Calculations with PET-OMat-S, performed in UPET 0.3.1, provide the Young's modulus and elastic constant C33 of 13 crystals of space group P4/mmm, which are shown in the table.

| crystal | Young's modulus (GPa) | C33 (GPa) |
|---|---|---|
| CsRbCa2Cl6 | 33 | 52 |
| Y2GaAg | 64 | 82 |
| TiAl4Ag2Mo | 95 | 136 |
| Mn2ZnAg | 106 | 113 |
| ZrCdSeO2 | 113 | 97 |
| ZrTaSi2 | 141 | 333 |
| HfZnPd6 | 146 | 183 |
| CsYCr2O6 | 149 | 280 |
| Al8Co3Ni4Rh | 185 | 196 |
| CaFe2PbO6 | 192 | 221 |
| RbYV2O6 | 224 | 373 |
| Ba2ScTaO6 | 224 | 224 |
| NiIr | 322 | 320 |

Of all the entries, CsRbCa2Cl6 shows the lowest Young's modulus and NiIr the highest, with values of 33 GPa and 322 GPa respectively. A higher Young's modulus usually goes together with a higher elastic constant C33 in this table. The comparison of CaFe2PbO6 with ZrTaSi2 runs against this pattern. Although CaFe2PbO6 has a higher Young's modulus (192 GPa versus 141 GPa), its elastic constant C33 of 221 GPa is lower than that of ZrTaSi2 (333 GPa). The same kind of departure appears when ZrCdSeO2 is compared with TiAl4Ag2Mo. At 113 GPa, the Young's modulus of ZrCdSeO2 is higher than that of TiAl4Ag2Mo, which is 95 GPa, but the elastic constant C33 of ZrCdSeO2, at 97 GPa, is lower than the value of 136 GPa for TiAl4Ag2Mo. Grouping the table shows a difference in Young's modulus: a mean of 88 GPa for the 3 crystals that contain silver, and 173 GPa for the rest.